Crystals that contain tellurium and their mean nearest-neighbour distance, formation energy, band gap and density

For 12 crystals that contain tellurium, the mean nearest-neighbour distance, formation energy, band gap and density were calculated with r2SCAN using GPAW and are given below.

\begin{tabular}{lrrrr}
\hline
crystal & mean nearest-neighbour distance (Å) & formation energy (eV/atom) & band gap (eV) & density (g/cm³) \\
\hline
BiSbTe4 (C2/m) & 3.0953 & -0.051 & 0.0 & 7.1 \\
GeBiSbTe4 (I-4m2) & 3.0204 & -0.014 & 0.0 & 6.6 \\
Sn2Pb2TeSe2S (P4/mmm) & 2.9894 & -0.457 & 0.0 & 6.9 \\
Y4P2Te3 (P-6m2) & 2.9749 & -1.096 & 0.0 & 4.8 \\
Ge3SnTe4 (P4/mmm) & 2.9738 & -0.045 & 0.0 & 6.3 \\
Ge2Sn2TeSe3 (P4/mmm) & 2.9488 & -0.186 & 0.0 & 6.0 \\
Y2AsTe2S (P-3m1) & 2.8822 & -1.063 & 0.0 & 5.9 \\
NbBiTe4 (P2\_1/m) & 2.8569 & -0.212 & 0.0 & 7.2 \\
GaInTeS (Fmmm) & 2.7861 & -0.339 & 0.2 & 5.2 \\
ZnCd3Te4 (Amm2) & 2.7392 & -0.553 & 1.2 & 5.7 \\
AlCd2CuTe4 (I-42m) & 2.6673 & -0.487 & 1.3 & 5.5 \\
ZnCd3Te2SeS (Pm) & 2.5993 & -0.608 & 0.3 & 5.5 \\
\hline
\end{tabular}

With 7.2 g/cm³, the density of NbBiTe4 is the highest in the table. That of Y4P2Te3, 4.8 g/cm³, is the lowest. A higher density is in general accompanied by a higher formation energy. An exception is formed by Y2AsTe2S and GaInTeS: Y2AsTe2S has the higher density (5.9 g/cm³ against 5.2 g/cm³), yet its formation energy is lower (-1.063 eV/atom against -0.339 eV/atom). Averaged over the 3 crystals that contain bismuth, the density is 7.0 g/cm³, compared with 5.8 g/cm³ for the rest of the table.